**Elastic constant C44, Grüneisen parameter and heat capacity at 300 K of crystals of three elements**

Calculations with PBEsol in VASP were carried out for 6 crystals of three elements. The table lists the resulting elastic constant C44, Grüneisen parameter and heat capacity at 300 K.

```
crystal           C44 (GPa)  Grüneisen parameter at 300 K  isobaric heat capacity at 300 K (J/(K·mol of atoms))
SnPbSe2 (R-3m)         50.0                          2.11                                                  25.4
VGaFe2 (Heusler)      140.4                          1.83                                                  22.8
TiAlRu2 (P4/mmm)       84.8                          1.75                                                  23.1
GaCuSe2 (I-42d)        42.1                          0.90                                                  23.8
CuInS2 (I-42d)         38.7                          0.84                                                  23.0
Ga4AsP3 (R3m)          44.9                          0.74                                                  22.3
```

- In most cases, the crystals with the larger Grüneisen parameter also showed the higher elastic constant C44.
- The trend did not hold for SnPbSe2 compared with VGaFe2. Although SnPbSe2 had the larger Grüneisen parameter (2.11 versus 1.83), its elastic constant C44 (50.0 GPa) was lower than that of VGaFe2 (140.4 GPa).
- Of all entries, VGaFe2 had the highest elastic constant C44 (140.4 GPa) and CuInS2 the lowest (38.7 GPa).